For 8 germanium-doped crystals, we calculated the substitution energy, maximum gap near the Fermi level, distance to the site's neighbours and change in volume per atom with r2SCAN, using the unnamed code. The results are collected in the table below.

| crystal | crystal structure | defect | substitution energy (eV) | max. gap near the Fermi level (eV) | mean distance to neighbours (Å) | change in volume (%) |
|---|---|---|---|---|---|---|
| InBiO3 | R3c | Ge-doped, cell of 40 atoms | 1.072 | 1.79 | 2.296 | -0.23 |
| AlGa3O6 | R3 | Ge-doped, cell of 40 atoms | 3.400 | 3.53 | 2.053 | 1.23 |
| GaAgTe2 | I-42d | Ge-doped, cell of 32 atoms | 1.538 | 0.26 | 2.748 | 0.93 |
| ZnSb | Pbca | Ge-doped, cell of 32 atoms | 0.789 | 0.31 | 2.562 | -1.43 |
| Ca2SnO4 | Pbam | Ge-doped, cell of 56 atoms | 0.505 | 3.47 | 1.970 | -1.20 |
| AlAgTe2 | I-42d | Ge-doped, cell of 40 atoms | 1.968 | 0.75 | 2.757 | 0.72 |
| ZnSe | wurtzite | Ge-doped, cell of 36 atoms | 2.356 | 1.11 | 2.680 | 1.89 |
| CdTe | wurtzite | Ge-doped, cell of 36 atoms | 3.338 | 0.89 | 2.646 | -1.20 |

Of all entries, Ge-doped AlAgTe2 shows the largest distance to the site's neighbours and Ge-doped Ca2SnO4 the smallest, at 2.757 Å and 1.970 Å respectively. As a rule, though not without exceptions, the crystals with the larger distances to the site's neighbours show the smaller maximum gaps near the Fermi level. An example that departs from the trend is Ge-doped ZnSe. Its distance to the site's neighbours of 2.680 Å lies above the 2.562 Å of Ge-doped ZnSb, yet its maximum gap near the Fermi level is larger: 1.11 eV against 0.31 eV. Averaged over the 3 crystals that contain oxygen, the distance to the site's neighbours is 2.106 Å. For the remaining crystals, the average is 2.679 Å.

The defects are neutral, and their energies are given for atoms exchanged with the pure elements.